### Table of density and volume per atom for crystals that contain oxygen

For 17 crystals that contain oxygen, we worked out the density and volume per atom. The method was r2SCAN+rVV10, and the program was the unnamed code. The table shows the values.

```
crystal	structure	density (g/cm³)	volume per atom (Å³)
LaPbO	P4/nmm	8.402	23.85
YIO	P4/nmm	5.441	23.58
SnPb3O4	I4mm	8.707	19.17
Pb3SO6	Cmcm	7.113	17.50
CdSnO2	P4/nmm	6.938	15.74
Ba2TaBiO6	P4/mmm	8.066	15.66
PbSeO3	P2_1/m	7.142	15.54
CaHf2PbO6	P4/mmm	8.465	13.74
Nb5SbO6	I4/mmm	7.191	13.13
ZnCdO2	P4/mmm	7.373	11.81
HfGe5N4O6	Cm	6.493	11.09
HfGeSn2O8	Pmm2	7.835	10.89
Al11InO17	P6_3/mmc	3.682	10.63
NiPtO4	P-3m1	8.280	10.62
CoPtO2	R-3m	11.717	10.13
CaHfAl2O6	R32	6.308	9.70
NiO2	rutile	5.822	8.62
```

CoPtO2 has the highest density in the table, at 11.717 g/cm³. Al11InO17 has the lowest density, at 3.682 g/cm³. Looking at the density and the volume per atom together, we find no clear relation between them.

To get the density, divide the mean atomic mass by the volume per atom. If the mass is in u and the volume in Å³, the result times 1.6605 is in g/cm³. For density, LaPbO and NiPtO4 are almost equal (8.402 g/cm³ and 8.280 g/cm³). For volume per atom, they are clearly apart (23.85 Å³ and 10.62 Å³).